Calculated distance to the site's neighbours and change in volume per atom for point defects in crystals that contain molybdenum

For 17 point defects in crystals that contain molybdenum, the table gives distance to the site's neighbours and change in volume per atom. Everything in it was computed with r2SCAN+D3(BJ) in VASP.

```
crystal     crystal structure                      defect  mean distance to neighbours (Å)  change in volume (%)
Mo4TeSe3S4                 Pm                      25% Nb                            2.477                   1.3
TaMoSe4                 P-6m2  Te-doped, cell of 24 atoms                            2.761                   1.8
WMoSeS3                  P3m1  Fe-doped, cell of 24 atoms                            2.353                  -0.4
WMoTeSe3                P-3m1                      25% In                            2.866                   2.5
Mo2TeSe3                 P3m1  In-doped, cell of 24 atoms                            2.802                   2.6
NbWMo2Se8                Pmm2  Sb-doped, cell of 24 atoms                            2.831                   1.1
W3MoSe8                 P-6m2  Te-doped, cell of 36 atoms                            2.704                   1.1
MoS2                      R3m                    12.5% As                            2.524                  -1.3
Mo2SeS3                P2_1/m                     8.33% P                            2.405                  -0.8
NbMo3S8                  Pmm2  Al-doped, cell of 24 atoms                            2.417                   1.7
Mo4Te3S5                   Cm                    12.5% Sc                            2.620                   1.3
NbMoSe3S                 P3m1   P-doped, cell of 36 atoms                            2.428                   0.3
WMoSe4                   Pmmn                    6.25% Bi                            2.858                   2.3
Mo4Se3S5                 P3m1                       5% As                            2.529                  -0.2
WMoTeS3                  P3m1  Se-doped, cell of 24 atoms                            2.540                   1.1
Mo2TeSeS2                P3m1  Cl-doped, cell of 24 atoms                            2.531                  -0.2
ReMo3S8                  Pmm2                    3.12% As                            2.533                   0.6
```

Going up in change in volume per atom, the distance to the site's neighbours mostly goes up as well: a larger change in volume per atom tends to come with a larger distance to the site's neighbours. A case that breaks the pattern is Al-doped NbMo3S8. Its change in volume per atom is larger than that of ReMo3S8 with 3.12% As (1.7 % vs. 0.6 %), and still its distance to the site's neighbours is smaller, 2.417 Å against 2.533 Å for ReMo3S8 with 3.12% As.

Likewise for Mo4TeSe3S4 with 25% Nb and Cl-doped Mo2TeSeS2, the change in volume per atom is larger for Mo4TeSe3S4 with 25% Nb (1.3 %, compared with -0.2 % for Cl-doped Mo2TeSeS2), and still the distance to the site's neighbours of Mo4TeSe3S4 with 25% Nb is smaller (2.477 Å, compared with 2.531 Å). Taking the 11 crystals that contain sulfur as one group, their mean distance to the site's neighbours is 2.487 Å, while the other crystals average 2.804 Å. The distance to the site's neighbours ranges from 2.353 Å for Fe-doped WMoSeS3 up to 2.866 Å for WMoTeSe3 with 25% In.